Calculated maximum zone-centre phonon frequency without LO shift, mean nearest-neighbour distance and minimum optical phonon frequency of crystals that contain oxygen

Here you find 8 crystals that contain oxygen with their maximum zone-centre phonon frequency without LO shift, mean nearest-neighbour distance and minimum optical phonon frequency, each calculated with RPBE in SIESTA.

| crystal | structure | max. phonon at Γ, no LO shift (cm⁻¹) | mean nearest-neighbour distance (Å) | min. optical phonon at Γ (cm⁻¹) |
|---|---|---|---|---|
| Hg2O | Pn-3m | 356.3 | 2.2471 | -414.28 |
| Ag2O | Pn-3m | 490.2 | 2.1207 | 56.26 |
| PbZrO3 | cubic perovskite | 507.0 | 2.2811 | -111.11 |
| HfTiO4 | I-4m2 | 641.6 | 2.0122 | -182.82 |
| SnSiO4 | Cmmm | 782.9 | 1.8716 | 116.84 |
| Ta2O5 | Cmmm | 821.8 | 1.9541 | -86.96 |
| HfSiO4 | F-43m | 1038.9 | 1.6961 | 27.80 |
| SiO2 | P6_3/mmc | 1199.5 | 1.6295 | -113.74 |

The mean nearest-neighbour distance ranges from 1.6295 Å for SiO2 up to 2.2811 Å for PbZrO3. Sort the table by maximum zone-centre phonon frequency without LO shift, and the mean nearest-neighbour distance mostly decreases along it. PbZrO3 does not fit this tendency: its maximum zone-centre phonon frequency without LO shift is higher than that of Hg2O (507.0 cm⁻¹ against 356.3 cm⁻¹), yet its mean nearest-neighbour distance is larger, 2.2811 Å against 2.2471 Å. The table reports imaginary phonon frequencies with a minus sign. When a mode has an imaginary frequency, the structure is not stable as given.